## Band gap, formation energy and mean nearest-neighbour distance of crystals that contain indium

I calculated band gap, formation energy and mean nearest-neighbour distance for 7 crystals that contain indium with WC, using Quantum ESPRESSO 7.5. The results are collected in the table below.

| crystal | structure | band gap (eV) | formation energy (eV/atom) | mean nearest-neighbour distance (Å) |
|---|---|---|---|---|
| Li2InAg | F-43m | 0.000 | -0.32 | 2.81 |
| Ga3InSb4 | P-43m | 0.000 | -0.10 | 2.68 |
| In2AuPd2 | P3m1 | 0.000 | -0.41 | 2.67 |
| In2Cu2Au | P3m1 | 0.000 | -0.09 | 2.59 |
| GaInAsP | Pmm2 | 0.194 | -0.25 | 2.45 |
| In2CdO4 | spinel | 0.930 | -1.50 | 2.19 |
| ZnIn2O4 | spinel | 1.239 | -1.57 | 2.07 |

In most cases a larger mean nearest-neighbour distance goes along with a smaller band gap.